We have now completed rev-vdW-DF2 calculations in VASP for 6 crystals of space group P6_3mc that contain selenium, and the table below gives the resulting lattice parameter c and elastic constant C11 for each of them.

```json
[
  {"crystal": "In2TeSe", "c (Å)": 17.3078, "C11 (GPa)": 52.49},
  {"crystal": "PbSe", "c (Å)": 17.0850, "C11 (GPa)": 50.00},
  {"crystal": "Al2TeSe", "c (Å)": 16.8629, "C11 (GPa)": 77.71},
  {"crystal": "Ga2TeSe", "c (Å)": 16.4653, "C11 (GPa)": 75.97},
  {"crystal": "SnSe", "c (Å)": 16.1954, "C11 (GPa)": 66.78},
  {"crystal": "MoTeSe", "c (Å)": 13.4969, "C11 (GPa)": 149.84}
]
```

- The elastic constant C11 ranges from 50.00 GPa for PbSe up to 149.84 GPa for MoTeSe.
- Looking across the table, the lattice parameter c and the elastic constant C11 mostly move in opposite directions, so that a larger lattice parameter c usually comes with a lower elastic constant C11.
- The comparison between Al2TeSe and SnSe runs the other way. Although the lattice parameter c of Al2TeSe is larger, at 16.8629 Å against 16.1954 Å, its elastic constant C11 is higher, at 77.71 GPa against 66.78 GPa.
- The values Al2TeSe 77.71 GPa, Ga2TeSe 75.97 GPa, In2TeSe 52.49 GPa show the elastic constant C11 falling with every step down the group of the one element that changes.